Calculation of Fermi velocities for crystals of space group R-3m

In the table, calculated values of the Fermi velocities are given for 9 crystals of space group R-3m. The calculations were performed with Quantum ESPRESSO 7.5 at the PBE level. The calculations were based on structures relaxed in advance with PBEsol. The mean atomic mass is not a result of the calculations but follows directly from the chemical formula.

| crystal | mean atomic mass (u) | mean Fermi velocity (×10⁵ m/s) |
|---|---|---|
| TaNbC2 | 74.47 | 7.498 |
| IrRu | 146.64 | 7.166 |
| RhRu | 101.99 | 6.241 |
| VPbN2 | 71.54 | 4.696 |
| NiW | 121.27 | 4.317 |
| AlNiCu2 | 53.19 | 4.194 |
| CoRu | 80.00 | 4.189 |
| FePd | 81.13 | 3.910 |
| Co2PtRh | 103.96 | 3.437 |

The Fermi velocity ranges from 3.437 ×10⁵ m/s for Co2PtRh to 7.498 ×10⁵ m/s for TaNbC2. Within this table, the Fermi velocity shows no recognisable trend with the mean atomic mass. Along the series CoRu 4.189 ×10⁵ m/s, RhRu 6.241 ×10⁵ m/s, IrRu 7.166 ×10⁵ m/s, obtained by replacing one element with its heavier group homologues, a steady rise in the Fermi velocity is observed. The mean atomic mass of RhRu, 101.99 u, is close to that of Co2PtRh, 103.96 u. The Fermi velocity, however, is 6.241 ×10⁵ m/s for RhRu and 3.437 ×10⁵ m/s for Co2PtRh.